Here are the calculated mean nearest-neighbour distance, surface energy and band gap for 8 films that contain cadmium, obtained with PBEsol in VASP 6.6.1.

| crystal | crystal structure | film | mean nearest-neighbour distance (Å) | surface energy (J/m²) | band gap (eV) |
|---|---|---|---|---|---|
| CdSb(001) | Pbca | 8.5 Å | 2.7868 | 0.320 | 0.660 |
| CdAg(11-20) | WC type | 10.5 Å | 2.8415 | 0.888 | 0.000 |
| La2CdPd4Pb(10-10) | P-3m1 | 12.1 Å | 2.7864 | 1.317 | 0.000 |
| CdSnP2(110) | I-42d | 8.3 Å | 2.4944 | 0.666 | 0.850 |
| Mg2ZnCdO4(11-20) | R-3m | 6.1 Å | 2.0368 | 1.673 | 0.641 |
| MgCdSe2(110) | I-42d | 12.7 Å | 2.5560 | 0.419 | 1.868 |
| Mg3Cd(10-11) | P6_3/mmc | 7.4 Å | 2.9782 | 0.828 | 0.000 |
| CdCoIrSi(110) | P4mm | 8.0 Å | 2.4430 | 1.842 | 0.000 |

The surface energy and the band gap mostly run opposite: where the surface energy is higher, the band gap tends to be smaller. Not every pair follows the tendency. Mg2ZnCdO4(11-20) has a higher surface energy than Mg3Cd(10-11) (1.673 J/m² against 0.828 J/m²), yet its band gap of 0.641 eV is larger than the 0.000 eV of Mg3Cd(10-11). The surface energy ranges from 0.320 J/m² for CdSb(001) to 1.842 J/m² for CdCoIrSi(110).